# Overview of the volume per atom and maximum atomic spin moment of crystals that contain manganese

I computed the volume per atom and maximum atomic spin moment of 16 crystals that contain manganese at the PBE level with VASP, and the table below summarizes the values.

| crystal | volume per atom (Å³) | max. spin moment of an atom (μB) |
|---|---|---|
| ScMnB4 (Pbam) | 8.8 | 0.9 |
| Sc2Mn21C6 (Fm-3m) | 10.2 | 1.9 |
| MnCoNiCu (P4mm) | 11.4 | 2.6 |
| Mn3SnC (Pm-3m) | 11.8 | 1.1 |
| MnInCo4 (P6_3mc) | 13.0 | 3.5 |
| Ba2HfMnO6 (P4/mmm) | 13.5 | 2.8 |
| BaMn2PbO6 (P-6m2) | 13.6 | 2.7 |
| Mn2CuIr5Si2 (Pbam) | 14.4 | 3.7 |
| Mn2FeSn2 (Pnma) | 16.6 | 2.8 |
| K2MnF4 (I4/mmm) | 17.1 | 4.5 |
| ZrMnF6 (Fm-3m) | 17.9 | 4.6 |
| MgMnGa2As2 (Pnma) | 18.4 | 2.9 |
| Mn2CoAgSb2 (R3m) | 19.1 | 3.8 |
| Sr2Mn3Au6 (C2/c) | 21.2 | 3.7 |
| Mn2TeSe (P4/mmm) | 21.9 | 4.2 |
| MnCdS2 (Cm) | 23.6 | 4.2 |

I obtain the largest volume per atom for MnCdS2, with 23.6 Å³, and the smallest for ScMnB4, with 8.8 Å³. The maximum atomic spin moment and the volume per atom mostly rise together in this table: a larger maximum atomic spin moment usually goes with a larger volume per atom.

For K2MnF4 and Sr2Mn3Au6, the trend is reversed: K2MnF4 has the larger maximum atomic spin moment of the two (4.5 μB and 3.7 μB), but the volume per atom of K2MnF4 (17.1 Å³) is smaller than that of Sr2Mn3Au6 (21.2 Å³). The comparison of MnInCo4 with Mn2FeSn2 gives another exception. The maximum atomic spin moment of MnInCo4, 3.5 μB, is larger than the 2.8 μB of Mn2FeSn2, whereas the volume per atom of MnInCo4, 13.0 Å³, is smaller than the 16.6 Å³ of Mn2FeSn2.